## Calculated maximum atomic spin moment, outward shift of the neighbours and maximum shift of a host atom for aluminium vacancies

Calculations with PBEsol in VASP 6.6.1 provide the maximum atomic spin moment, outward shift of the neighbours and maximum shift of a host atom of the 7 aluminium vacancies compiled below.

| crystal | crystal structure | defect | max. spin moment of an atom (μB) | mean outward shift of neighbours (Å) | max. shift of a host atom (Å) |
|---|---|---|---|---|---|
| Al2CdS4 | spinel | Al vacancy, cell of 27 atoms | 0.2 | 0.208 | 0.80 |
| Al4SiO8 | C2/m | Al vacancy (4-fold site), cell of 25 atoms | 0.5 | 0.149 | 0.24 |
| TaAlO4 | C2/m | Al vacancy, cell of 35 atoms | 0.4 | 0.142 | 0.26 |
| AlCuO2 | P6_3/mmc | Al vacancy, cell of 31 atoms | 0.2 | 0.134 | 0.14 |
| AlCl3 | – | Al vacancy, sheet, cell of 31 atoms | 0.4 | -0.011 | 0.73 |
| AlCoNi | P3m1 | Al vacancy, cell of 26 atoms | 1.4 | -0.027 | 0.07 |
| Al6As5P | P3m1 | Al vacancy (site 6 of 6), cell of 47 atoms | 0.2 | -0.114 | 0.13 |

Across the table, maximum shift of a host atom and outward shift of the neighbours tend to increase together: crystals with a larger maximum shift of a host atom mostly have a larger outward shift of the neighbours. The Al vacancy in AlCl3 and the Al vacancy in Al4SiO8 depart from this tendency. The Al vacancy in AlCl3 has the larger maximum shift of a host atom (0.73 Å against 0.24 Å), yet its outward shift of the neighbours (-0.011 Å) is smaller than that of the Al vacancy in Al4SiO8 (0.149 Å). The outward shift of the neighbours of the Al vacancy in Al2CdS4, 0.208 Å, is the largest outward shift of the neighbours in the set. At the other end lies the Al vacancy in Al6As5P, with -0.114 Å.